Films that contain iron: mean nearest-neighbour distance and maximum atomic spin moment

The table lists the mean nearest-neighbour distance and maximum atomic spin moment of 15 films that contain iron, calculated with PBEsol in Quantum ESPRESSO.

| crystal | crystal structure | film | mean nearest-neighbour distance (Å) | max. spin moment of an atom (μB) |
|---|---|---|---|---|
| FeTe(11-20) | NiAs type | 6.0 Å | 2.53 | 2.061 |
| FeW3(110) | Fm-3m | 8.7 Å | 2.60 | 2.095 |
| FeCoB(110) | Fmmm | 3.5 Å | 1.96 | 2.404 |
| FeCo2Ru(010) | – | 8 Å, Ru at the surface | 2.40 | 2.611 |
| Fe2RuPb(110) | Heusler | 4.3 Å | 2.53 | 2.673 |
| Fe2Ni2Ru(110) | – | 8 Å, Ru at the surface | 2.36 | 2.695 |
| Fe5Co2(110) | C2/m | 3.8 Å | 2.32 | 2.749 |
| Fe2Ni(110) | Cmme | 5.8 Å | 2.35 | 2.787 |
| Fe3Ni(010) | Cmmm | 7.8 Å | 2.40 | 2.792 |
| FeNi(110) | P4/mmm | 7.0 Å | 2.44 | 2.901 |
| Fe3Pd(110) | Fm-3m | 6.2 Å | 2.49 | 2.987 |
| FePt(11-20) | R-3m | 8.1 Å | 2.56 | 3.071 |
| MnFeCo2(010) | Imm2 | 8.0 Å | 2.38 | 3.212 |
| FeRh(110) | CsCl type | 8.4 Å | 2.53 | 3.221 |
| FeF2(001) | rutile | 5.6 Å | 1.92 | 3.355 |

Here the mean nearest-neighbour distance shows no consistent relation to the maximum atomic spin moment. The largest maximum atomic spin moment in the table belongs to FeF2(001), at 3.355 μB, and the smallest to FeTe(11-20), at 2.061 μB.